# Crystals of three elements: minimum direct gaps

We run PBEsol calculations in CP2K 2026.2 on 16 crystals of three elements and collect their minimum direct gaps in the table below. The geometry comes from another method: we relax each crystal structure with PBE before computing anything else. The formula alone fixes the mean atomic mass, so that column needs no calculation.

```
crystal    structure  minimum direct gap (eV)  mean atomic mass (u)
ZrRuN2          R-3m                     0.62                    55
Zr3HfO8         Pmm2                     4.22                    48
HfTiS4            Pc                     0.52                    59
YSc3O6            R3                     4.31                    32
Zr3HfO8         Pmmm                     3.38                    48
LuTaO4          P2/c                     4.27                    70
LaLuO3          R-3c                     3.68                    72
AlSbO4        P3_121                     2.65                    35
Hf2Sn3O10       Cmmm                     1.99                    58
ZnSeO4          P2/c                     0.52                    35
Li5In3O4          Pm                     0.82                    37
MgTa2O6     P4_2/mnm                     2.86                    54
AlGa5P6         C222                     1.58                    47
Ta3VO10           Pm                     1.26                    54
SiCO4          P-6m2                     5.61                    17
ZrHfO4          P2_1                     3.72                    56
```

In this table, minimum direct gap and mean atomic mass don't track each other in any clear way. If we split the table, the 13 crystals that contain oxygen average 3.02 eV in minimum direct gap, while the rest average 0.91 eV. With 4.31 eV for YSc3O6 and 4.27 eV for LuTaO4, the minimum direct gap barely differs, yet we get 32 u and 70 u for the mean atomic mass.